### Minimum optical phonon frequency and Debye temperature across crystals of space group P3m1 that contain phosphorus

This entry records minimum optical phonon frequency and Debye temperature for 10 crystals of space group P3m1 that contain phosphorus. None of the values are measured: each comes from a PET-OMat-S+D3(BJ) calculation in UPET 0.3.1.

<table>
<tr><th>crystal</th><th>min. optical phonon at Γ (cm⁻¹)</th><th>elastic Debye temperature (K)</th></tr>
<tr><td>Al2GaP2N</td><td>79</td><td>510.99</td></tr>
<tr><td>Al3As2P</td><td>61</td><td>418.30</td></tr>
<tr><td>Al2GaSbP2</td><td>44</td><td>346.27</td></tr>
<tr><td>GaInP2</td><td>43</td><td>336.24</td></tr>
<tr><td>GaInBP3</td><td>42</td><td>328.98</td></tr>
<tr><td>Al3Ga3As5P</td><td>39</td><td>363.45</td></tr>
<tr><td>AlGa2In3P6</td><td>36</td><td>345.23</td></tr>
<tr><td>GaIn5P6</td><td>33</td><td>298.00</td></tr>
<tr><td>In2AsP</td><td>29</td><td>255.41</td></tr>
<tr><td>GaIn5As5P</td><td>28</td><td>249.51</td></tr>
</table>

Debye temperature and minimum optical phonon frequency broadly go together here: a higher Debye temperature usually comes with a higher minimum optical phonon frequency. Compare Al3Ga3As5P and GaInP2. Although Al3Ga3As5P has the higher Debye temperature (363.45 K, with 336.24 K for GaInP2), its minimum optical phonon frequency is lower, at 39 cm⁻¹ against 43 cm⁻¹. Of the crystals listed, Al2GaP2N has the highest minimum optical phonon frequency, at 79 cm⁻¹, whilst GaIn5As5P has the lowest, at 28 cm⁻¹. Calculations of this kind do not show whether all of these crystals can be made, and some exist only on paper.